**Table of density, lattice parameter a and transverse speed of sound for crystals of space group P-43m that contain tin**

This log entry collects the density, lattice parameter a and transverse speed of sound of 9 crystals of space group P-43m that contain tin, calculated at the GFN1-xTB level in tblite.

```
crystal,density (g/cm³),a (Å),transverse speed of sound (km/s)
Si4Ge3Sn,3.886,5.7676,2.961
Si5Sn3,4.029,5.8933,2.524
Ge3Sn5,5.692,6.1861,1.895
Ge5Sn3,5.508,6.0077,2.092
Si7Sn,2.851,5.6842,3.717
Si3Ge4Sn,4.255,5.7750,2.736
SiGe4Sn3,5.252,5.9754,2.147
Ge7Sn,5.171,5.8617,2.410
Si3SnC4,4.454,4.5401,5.107
```

Set side by side, transverse speed of sound and density mostly run against each other, a higher transverse speed of sound going with a lower density. Compared with Si4Ge3Sn, Si3SnC4 has a higher transverse speed of sound, 5.107 km/s against 2.961 km/s, and nevertheless a higher density, 4.454 g/cm³ against 3.886 g/cm³.